The following table summarises the surface energy and mean nearest-neighbour distance obtained so far for 15 films that contain tantalum. Every value comes from a calculation with SevenNet-0, run in SevenNet 0.13.0.

| crystal | crystal structure | film | surface energy (J/m²) | mean nearest-neighbour distance (Å) |
|---|---|---|---|---|
| TaSb2(001) | C2/m | 7.1 Å | 1.35 | 2.8243 |
| TaW6(010) | Fmmm | 6.7 Å | 3.70 | 2.7178 |
| TaPd3(100) | I4/mmm | 5.9 Å | 1.67 | 2.6979 |
| TiTa2(0001) | P-3m1 | 8.5 Å | 2.66 | 2.6902 |
| TaMo(100) | Cmmm | 6.4 Å | 2.89 | 2.6790 |
| TaCu(10-10) | R-3m | 6.4 Å | 1.42 | 2.6379 |
| Ta2NbSi6(001) | C222 | 19.8 Å | 1.56 | 2.5678 |
| TaNbP2(010) | Pmm2 | 14.9 Å | 2.05 | 2.5060 |
| ZrTa2C3(010) | Immm | 6.8 Å | 1.69 | 2.2199 |
| HfTaC2(11-20) | R-3m | 4.8 Å | 3.15 | 2.2067 |
| TaAlSiC(11-20) | R3m | 4.5 Å | 1.85 | 2.1772 |
| TaNbN2(100) | Imm2 | 7.2 Å | 2.37 | 2.1146 |
| TaNbC(11-20) | P3m1 | 4.7 Å | 2.79 | 2.1141 |
| Ta2NbC3(10-10) | P-3m1 | 8.2 Å | 3.12 | 2.1099 |
| TaNO(001) | P2_1/c | 7.7 Å | 1.43 | 1.9476 |

The surface energy ranges from 1.35 J/m² for TaSb2(001) up to 3.70 J/m² for TaW6(010). No consistent trend links the mean nearest-neighbour distance to the surface energy across these crystals.